A survey of crystals of space group I4/mmm that contain nitrogen: computed elastic constant C13, effective electron mass and formation energy

The following table reports calculated values of the elastic constant C13, effective electron mass and formation energy for 8 crystals of space group I4/mmm that contain nitrogen, obtained at the PBEsol level in Quantum ESPRESSO.

```
crystal    C13 (GPa)  electron mass (mₑ)  formation energy (eV/atom)
Sc2GaN3        137.3                 0.2                      −1.425
YSc2InN4       120.2                 0.3                      −1.402
Sc2AlInN4      133.8                 0.3                      −1.236
Y2GaN3         108.9                 0.2                      −1.166
Li2CN2          43.7                 0.7                      −0.720
Ba2ZnN2         40.2                 0.9                      −0.534
Li2SiN2         38.7                 0.3                      −0.414
Li2GeN2         35.7                 0.4                      −0.165
```

On the whole, the formation energy and the elastic constant C13 move in opposite directions: where the formation energy is higher, the elastic constant C13 is usually lower. A counterexample is provided by Sc2AlInN4, whose formation energy is higher than that of YSc2InN4 (−1.236 eV/atom against −1.402 eV/atom) while its elastic constant C13 is higher (133.8 GPa against 120.2 GPa). Along the series Li2CN2 43.7 GPa, Li2SiN2 38.7 GPa, Li2GeN2 35.7 GPa, where only one element changes down a group of the periodic table, the elastic constant C13 falls at every step.